**Computed density, volume per atom and minimum optical phonon frequency for crystals of space group Imm2 that contain phosphorus**

For 12 crystals of space group Imm2 that contain phosphorus, the density, volume per atom and minimum optical phonon frequency given here were obtained from GFN1-xTB calculations carried out with tblite 0.8.0.

| crystal | density (g/cm³) | volume per atom (Å³) | min. optical phonon at Γ (cm⁻¹) |
|---|---|---|---|
| In3As2P | 5.284 | 27.51 | 26 |
| Ga2In3As2P3 | 4.873 | 24.76 | 35 |
| In7P6N | 4.732 | 25.16 | 38 |
| B3As2P | 4.652 | 12.69 | 172 |
| Ga3As2P | 4.603 | 23.45 | 65 |
| Al6GaAs6P | 3.855 | 21.91 | 44 |
| Al3As2P | 3.369 | 21.50 | 68 |
| Al3In2P5 | 3.321 | 23.28 | 57 |
| Al2GaAsP2 | 3.301 | 21.85 | 82 |
| AlB4AsP4 | 3.237 | 13.80 | 37 |
| Al2GaP3 | 2.756 | 21.75 | 100 |
| Al4GaP5 | 2.553 | 21.63 | 82 |

Among the entries, B3As2P has the highest minimum optical phonon frequency at 172 cm⁻¹, while In3As2P has the lowest, at 26 cm⁻¹. In general, a higher minimum optical phonon frequency goes along with a smaller volume per atom in this set. This is not without exceptions. Ga3As2P, whose minimum optical phonon frequency of 65 cm⁻¹ is higher than that of AlB4AsP4 (37 cm⁻¹), has a volume per atom of 23.45 Å³, which is larger than the 13.80 Å³ of AlB4AsP4. The comparison of Al2GaP3 with Al3As2P yields an exception too, because the minimum optical phonon frequency of Al2GaP3 is higher (100 cm⁻¹ against 68 cm⁻¹) and yet its volume per atom is larger, 21.75 Å³ as opposed to 21.50 Å³ for Al3As2P. In the series B3As2P 172 cm⁻¹, Al3As2P 68 cm⁻¹, Ga3As2P 65 cm⁻¹, In3As2P 26 cm⁻¹, each step down the group brings a decrease in the minimum optical phonon frequency. The 4 crystals that contain indium have a mean minimum optical phonon frequency of 39 cm⁻¹, while the remaining ones average 81 cm⁻¹.